For this comparison I took 7 crystals of the WC type and calculated their mean nearest-neighbour distance, lattice parameter c and density of states near the Fermi level with optB88-vdW, using CP2K. I include the mean atomic mass for reference. It depends only on the formula.

| crystal | mean nearest-neighbour distance (Å) | mean atomic mass (u) | c (Å) | DOS within 0.2 eV of the Fermi level (states/eV per atom) |
|---|---|---|---|---|
| TaN | 2.231 | 97.5 | 2.892 | 0.0 |
| WB | 2.283 | 97.3 | 3.005 | 0.9 |
| TaP | 2.546 | 106.0 | 3.335 | 0.2 |
| HfS | 2.614 | 105.3 | 3.456 | 0.1 |
| TaAs | 2.640 | 127.9 | 3.489 | 0.2 |
| LuTe | 3.066 | 151.3 | 4.005 | 1.0 |
| CuRu | 2.654 | 82.3 | 4.384 | 1.3 |

The mean nearest-neighbour distance and the lattice parameter c largely move in step: the larger the one, the larger the other, as a rule. The rule does not hold for LuTe compared with CuRu. Its mean nearest-neighbour distance is larger (3.066 Å versus 2.654 Å), but its lattice parameter c is smaller (4.005 Å versus 4.384 Å). Consider TaN 2.892 Å, TaP 3.335 Å, TaAs 3.489 Å. Each step swaps one element for the next one down its group, and each step brings a rise in lattice parameter c.